The table below lists the density of states near the Fermi level and density of 19 crystals of space group R3m, calculated with PBEsol in VASP.

| crystal | DOS within 0.2 eV of the Fermi level (states/eV per atom) | density (g/cm³) |
|---|---|---|
| ZrTi2Ta2N5 | 0.4 | 9.99 |
| ZnPtSeO | 0.4 | 9.95 |
| GePb5C2 | 0.3 | 9.49 |
| Ti2Ta3Si2C3 | 0.6 | 9.42 |
| HfNb2CrC4 | 0.5 | 9.07 |
| Fe2CoNi2 | 1.1 | 8.94 |
| TaGaGeC | 0.5 | 8.65 |
| Nb3VC2N2 | 0.5 | 7.73 |
| SrZrAg2Sn2 | 0.2 | 7.02 |
| BaNb3O6 | 0.3 | 7.00 |
| ZrAs | 0.3 | 6.93 |
| AlIn3SbN3 | 0.3 | 6.22 |
| Al2CoNi | 1.0 | 5.68 |
| Li2Cd2AsN | 0.1 | 5.58 |
| GaIn3Sb2P2 | 0.0 | 5.27 |
| Al2In3Sb4P | 0.0 | 4.99 |
| Zn2Si2C3 | 0.2 | 4.75 |
| Al4GaBiAs4 | 0.1 | 4.66 |
| Al3GaAs2N2 | 0.2 | 4.29 |

The density ranges from 4.29 g/cm³ for Al3GaAs2N2 to 9.99 g/cm³ for ZrTi2Ta2N5. The density and the density of states near the Fermi level broadly follow each other in this table: where one is higher, the other is mostly higher. Compare GePb5C2 and Al2CoNi: GePb5C2 has a higher density, 9.49 g/cm³ against 5.68 g/cm³, and still its density of states near the Fermi level of 0.3 states/eV per atom is lower than the 1.0 states/eV per atom of Al2CoNi. Averaged over the 5 crystals that contain aluminium, the density is 5.17 g/cm³. For the rest it is 7.84 g/cm³.